# Lattice parameter a and density of crystals with the cubic perovskite structure

Table below has 10 crystals with the cubic perovskite structure. Columns: lattice parameter a and density. All values calculated with PBE in VASP 6.6.1.

| crystal | a (Å) | density (g/cm³) |
|---|---|---|
| LaNbF3 | 4.35 | 5.8 |
| RhBSe3 | 4.37 | 7.0 |
| TlRuS3 | 4.71 | 6.4 |
| PtRhSe3 | 4.91 | 7.5 |
| CrPtSe3 | 4.98 | 6.5 |
| InPtCl3 | 4.98 | 5.6 |
| ScTlS3 | 5.04 | 4.5 |
| ScSbSe3 | 5.13 | 5.0 |
| CsCrBr3 | 5.37 | 4.6 |
| SrErAs3 | 5.37 | 5.1 |

Where the lattice parameter a is larger, the density is mostly lower. Compare PtRhSe3 and LaNbF3. PtRhSe3 has the larger lattice parameter a, 4.91 Å against 4.35 Å. But its density is higher, 7.5 g/cm³ against 5.8 g/cm³. Another exception: SrErAs3 against ScTlS3. The lattice parameter a of SrErAs3 is larger, 5.37 Å against 5.04 Å. Its density is still higher, 5.1 g/cm³ against 4.5 g/cm³.